Table of net spin moments per atom for crystals that contain iron

Here are 12 crystals that contain iron with their net spin moments per atom, calculated with PW91 using VASP 6.6.1. These calculations start from structures that had already been relaxed with PBE. The average atomic mass column needs no calculation beyond the formula itself.

```
crystal,mean atomic mass (u),net moment per atom (μB)
InFe2Co4Sb (R-3m),73.0,1.37
Fe2Ni (I4/mmm),56.8,1.85
FeNi (C2/m),57.3,1.59
Fe3Ni2 (C2/m),57.0,1.77
LaFeSO2 (P4/mmm),51.8,0.57
Zr4Fe3Mo5 (C2/m),84.3,0.30
InFeCo4NiSb (R3m),73.4,0.94
MnFeNi3Pt3 (P4mm),109.0,1.17
Fe8CN (Fm-3m),47.3,1.56
MnFeNi6 (P4/mmm),57.9,1.23
Fe3NiPt (P2/m),84.3,1.78
FeNiO2 (Fd-3m),36.6,1.04
```

The mean atomic mass and the net spin moment per atom don't seem to be related in any clear way here. One caveat: calculations like these can't show that every crystal here can be made, and some exist only on paper.